Computed surface energy, mean nearest-neighbour distance and work function of films with (001) faces

Below are 8 films with (001) faces with their surface energy, mean nearest-neighbour distance and work function. All values are calculated: PBE, run in Quantum ESPRESSO.

| crystal | crystal structure | film | surface energy (J/m²) | mean nearest-neighbour distance (Å) | work function (eV) |
|---|---|---|---|---|---|
| In(001) | fcc | 16.8 Å | 0.358 | 3.3645 | 3.79 |
| Cd(001) | fcc | 9.0 Å | 0.471 | 3.1905 | 4.05 |
| Sn(001) | I4_1/amd | 6.5 Å | 0.320 | 2.9618 | 4.11 |
| YNi(001) | Pnma | 11.0 Å | 1.275 | 2.6304 | 3.13 |
| ZrSi2(001) | Cmcm | 5.5 Å | 1.621 | 2.5421 | 4.28 |
| MoSi(001) | P2_13 | 7.3 Å | 2.180 | 2.5116 | 4.20 |
| ZrC(001) | rock salt | 9.4 Å | 1.616 | 2.3030 | 3.90 |
| HfN(001) | rock salt | 9.1 Å | 1.526 | 2.2008 | 2.28 |

Where the mean nearest-neighbour distance is larger, the surface energy is mostly lower. One exception: ZrSi2(001) has a larger mean nearest-neighbour distance than HfN(001), 2.5421 Å against 2.2008 Å, but its surface energy is higher, 1.621 J/m² against 1.526 J/m². The mean nearest-neighbour distance ranges from 2.2008 Å for HfN(001) to 3.3645 Å for In(001).